Computed mean nearest-neighbour distance and density for a set of crystals that contain tin

We compute the mean nearest-neighbour distance and density of 10 crystals that contain tin with PET-OMAD-S, using UPET 0.3.1, and collect the results in the table below. We obtain the mean atomic mass from the chemical formula, not from the calculations.

| crystal | mean nearest-neighbour distance (Å) | density (g/cm³) | mean atomic mass (u) |
|---|---|---|---|
| Hf4Ni4Ge3Sn (P-43m) | 2.52 | 10.6 | 107.1 |
| YSnSbS4 (I-4m2) | 2.70 | 4.5 | 65.4 |
| Mg2Zn3SnSe3S3 (P31m) | 2.44 | 4.1 | 58.0 |
| Si3Sn (P-3m1) | 2.42 | 3.6 | 50.7 |
| GeSnO4 (Pmn2_1) | 1.94 | 6.6 | 42.6 |
| GeSnO4 (I-4m2) | 1.92 | 5.8 | 42.6 |
| HfSi2SnO8 (Imm2) | 1.81 | 6.6 | 40.1 |
| Si7Sn (Pmm2) | 2.38 | 3.0 | 39.4 |
| Na2CaSnO4 (C2/m) | 2.20 | 4.4 | 33.6 |
| Mg2SnO4 (Imma) | 2.02 | 4.7 | 33.0 |

- The mean nearest-neighbour distance and the mean atomic mass follow a common trend: where the mean nearest-neighbour distance is larger, the mean atomic mass is usually higher too.
- Na2CaSnO4 and GeSnO4 (I-4m2) illustrate a departure: the mean nearest-neighbour distance is 2.20 Å for Na2CaSnO4 and 1.92 Å for GeSnO4 (I-4m2), but the mean atomic mass of Na2CaSnO4 (33.6 u) is lower than that of GeSnO4 (I-4m2) (42.6 u).
- We find a further counterexample in Mg2SnO4 and HfSi2SnO8. With 2.02 Å, Mg2SnO4 has the larger mean nearest-neighbour distance, while HfSi2SnO8 reaches 1.81 Å. The mean atomic mass of Mg2SnO4, however, is lower, at 33.0 u compared with 40.1 u for HfSi2SnO8.
- With 2.70 Å, YSnSbS4 reaches the largest mean nearest-neighbour distance of the set. HfSi2SnO8 marks the other end with 1.81 Å.